Calculations with PBE, carried out in GPAW with local orbitals, provide the electron affinity, band gap and ionisation energy of the 6 films with (11-20) faces listed below. Prior to these calculations, all structures were relaxed with r2SCAN.

| crystal | crystal structure | film | electron affinity (eV) | band gap (eV) | ionisation energy (eV) |
|---|---|---|---|---|---|
| Ba2PCl(11-20) | R-3m | 9.2 Å | 1.79 | 1.208 | 2.99 |
| SrGaSiH(11-20) | P3m1 | 4.2 Å | 3.14 | 0.705 | 3.85 |
| CaCd2P2(11-20) | P-3m1 | 4.3 Å | 3.49 | 1.194 | 4.69 |
| Si3Ge(11-20) | R3m | 15.5 Å, H-capped | 3.52 | 0.912 | 4.43 |
| ZnCd2TeSe2(11-20) | P3m1 | 8.8 Å | 4.05 | 1.485 | 5.54 |
| MgGeN2(11-20) | R3m | 6.4 Å | 4.07 | 0.996 | 5.07 |

- The ionisation energy ranges from 2.99 eV for Ba2PCl(11-20) to 5.54 eV for ZnCd2TeSe2(11-20).
- A tendency is apparent: where the ionisation energy is higher, the electron affinity is usually larger as well.
- This does not hold for CaCd2P2(11-20) and Si3Ge(11-20). The ionisation energy is 4.69 eV for CaCd2P2(11-20) and 4.43 eV for Si3Ge(11-20), whereas the electron affinity is 3.49 eV for CaCd2P2(11-20) and 3.52 eV for Si3Ge(11-20), so that the electron affinity of CaCd2P2(11-20) is smaller.